Crystals of space group P4/mmm that contain oxygen: calculated lattice parameter a and band gap

We report the lattice parameter a and band gap of 16 crystals of space group P4/mmm that contain oxygen, calculated at the PBEsol+U level with the unnamed code.

\begin{tabular}{lrr}
\hline
crystal & a (Å) & band gap (eV) \\
\hline
Ba2ZrHfO6 & 4.17 & 3.29 \\
Ba2ZrSnO6 & 4.16 & 2.38 \\
Sr2TiSnO6 & 3.99 & 2.29 \\
TiSnPb2O6 & 4.01 & 2.22 \\
Ba2HfTiO6 & 4.08 & 2.21 \\
Ba2ZrTiO6 & 4.10 & 2.21 \\
KLaTi2O6 & 3.89 & 2.20 \\
Ba2TiSnO6 & 4.06 & 2.11 \\
HfTiO4 & 3.48 & 1.80 \\
KLaSn2O6 & 4.04 & 1.50 \\
Ba2TiPbO6 & 4.14 & 0.16 \\
NbPb2BiO6 & 4.22 & 0.00 \\
TaPb2BiO6 & 4.21 & 0.00 \\
La2ScFeO6 & 3.93 & 0.00 \\
ScFeBi2O6 & 3.95 & 0.00 \\
VPb2BiO6 & 4.16 & 0.00 \\
\hline
\end{tabular}

The lattice parameter a and the band gap do not appear to be related in any systematic way here. The mean band gap is 0.00 eV for the 4 crystals that contain bismuth and 1.86 eV for all others.